**Defect formation energy and maximum shift of a host atom for a set of selenium interstitials in crystals that contain selenium**

Given below are defect formation energy and maximum shift of a host atom of 11 selenium interstitials in crystals that contain selenium, as calculated with rev-vdW-DF2 using VASP.

\begin{tabular}{lrrrr}
\hline
crystal & crystal structure & defect & defect formation energy (eV) & max. shift of a host atom (Å) \\
\hline
WSe2 & P6\_3/mmc & Se interstitial, +0.5\% biaxial strain in the (0001) plane, cell of 25 atoms & 4.8 & 0.334 \\
WMoSe4 & P-6m2 & Se interstitial, cell of 25 atoms & 3.8 & 0.337 \\
WTeSe & P-6m2 & Se interstitial, cell of 25 atoms & 3.4 & 0.345 \\
MoTeSe & P6\_3mc & Se interstitial, cell of 25 atoms & 3.2 & 0.369 \\
WMoTe3Se & P3m1 & Se interstitial, cell of 25 atoms & 3.0 & 0.363 \\
PtSe2 & CdI2 type & Se interstitial, +2.4\% biaxial strain in the (0001) plane, cell of 28 atoms & 2.5 & 1.461 \\
ZrTaSnSe6 & P3m1 & Se interstitial, cell of 37 atoms & 2.0 & 1.193 \\
PtSeS & P3m1 & Se interstitial, cell of 37 atoms & 1.7 & 1.367 \\
GeSb2Se4 & R3m & Se interstitial, cell of 29 atoms & 1.6 & 1.186 \\
GeBiSbSe4 & R3m & Se interstitial, cell of 29 atoms & 1.5 & 1.177 \\
AlSe & C2/m & Se interstitial, cell of 37 atoms & -0.1 & 1.098 \\
\hline
\end{tabular}

The maximum shift of a host atom ranges from 0.334 Å for the Se interstitial in WSe2 to 1.461 Å for the Se interstitial in PtSe2. A tendency is seen: as the maximum shift of a host atom rises, the defect formation energy mostly falls. Against this trend, the defect formation energy of the Se interstitial in PtSe2 (2.5 eV) is higher than that of the Se interstitial in AlSe (-0.1 eV), even though the maximum shift of a host atom of the Se interstitial in PtSe2 (1.461 Å) is larger than that of the Se interstitial in AlSe (1.098 Å). The 4 crystals that contain tungsten have a mean maximum shift of a host atom of 0.345 Å, the others a mean of 1.122 Å.